### Films with (11-20) faces and their electron affinity, mean nearest-neighbour distance and ionisation energy

For each of 8 films with (11-20) faces, the electron affinity, mean nearest-neighbour distance and ionisation energy were calculated using PBE as implemented in VASP 6.6.1, and the results are collected in the following table.

```
crystal,crystal structure,film,electron affinity (eV),mean nearest-neighbour distance (Å),ionisation energy (eV)
BiSb(11-20),R3m,11.2 Å,4.3,2.931,4.406
Al4GaSb5(11-20),R3m,6.6 Å,4.8,2.690,4.837
Al2In3Sb3As2(11-20),R3m,8.9 Å,3.9,2.657,4.847
AlIn2AsP2(11-20),P3m1,6.2 Å,4.6,2.477,5.318
GaP(11-20),R-3m,5.8 Å,4.8,2.287,4.952
MgO(11-20),P6_3/mmc,7.0 Å,2.3,1.994,5.315
YAlO3(11-20),R-3c,10.6 Å,2.5,1.950,6.450
Al2PN(11-20),R3m,3.4 Å,3.2,1.934,5.859
```

The values of mean nearest-neighbour distance span the interval between 1.934 Å, for Al2PN(11-20), and 2.931 Å, for BiSb(11-20). In most cases, a crystal whose ionisation energy is higher has a mean nearest-neighbour distance that is smaller. The trend does not hold for AlIn2AsP2(11-20) and GaP(11-20). The ionisation energy is higher for AlIn2AsP2(11-20) (5.318 eV) than for GaP(11-20) (4.952 eV), but the mean nearest-neighbour distance of AlIn2AsP2(11-20), 2.477 Å, is larger than the 2.287 Å of GaP(11-20).